# Calculated electron affinity and band gap for films that contain mercury

Below are calculated values of the electron affinity and band gap for 7 films that contain mercury, obtained with PBE in GPAW 26.7.0. Each structure was first relaxed with PBEsol, and these calculations started from the result.

```
crystal              crystal structure                     film  electron affinity (eV)  band gap (eV)
ZnHgSeS(11-20)                    P3m1                    4.0 Å                    3.53            2.3
HgZnTe2(11-20)                     R3m                    6.7 Å                    3.81            1.2
Cd2HgTe2Se(11-20)                 P3m1                    4.5 Å                    3.31            1.9
Zn5Cd3Hg2O10(11-20)                  –   8 Å, Hg at the surface                    4.95            1.1
Mg2HgSi3N6(110)                      –  10 Å, Hg at the surface                    3.41            2.2
Hg2TeSe(11-20)                     R3m                    9.0 Å                    4.42            0.6
MgHg2Te2S(100)                    Imm2                    6.7 Å                    4.31            0.7
```

- There is a general tendency for the electron affinity to be smaller where the band gap is larger.
- A counterexample is ZnHgSeS(11-20), whose band gap (2.3 eV) is larger than that of Cd2HgTe2Se(11-20) (1.9 eV) but whose electron affinity (3.53 eV) is larger than the value for Cd2HgTe2Se(11-20) (3.31 eV).
- The 4 crystals that contain tellurium have a mean band gap of 1.1 eV, compared with 1.9 eV for the others.
- The band gap is largest for ZnHgSeS(11-20) (2.3 eV) and smallest for Hg2TeSe(11-20) (0.6 eV).